Calculations with PBEsol+D3(BJ) in the unnamed plane-wave code gave the density and volume per atom of 8 crystals with the zinc-blende structure. The table below shows the results. The mean atomic mass is not a calculated result. It follows from the chemical formula.

```
crystal  mean atomic mass (u)  density (g/cm³)  volume per atom (Å³)
MgS                     28.18              2.1                  21.9
AlAs                    50.95              3.8                  22.2
MgSe                    51.64              3.4                  25.3
ZnSe                    72.18              5.5                  21.7
InP                     72.90              4.9                  24.7
CuI                     95.22              6.3                  25.2
SnTe                   123.16              4.8                  42.4
HgSe                   139.78              8.3                  27.9
```

The volume per atom ranges from 21.7 Å³ for ZnSe to 42.4 Å³ for SnTe. Crystals with a higher mean atomic mass mostly have a larger volume per atom as well. ZnSe goes against this tendency when set beside AlAs. Its mean atomic mass is higher (72.18 u against 50.95 u). Its volume per atom is smaller (21.7 Å³ against 22.2 Å³).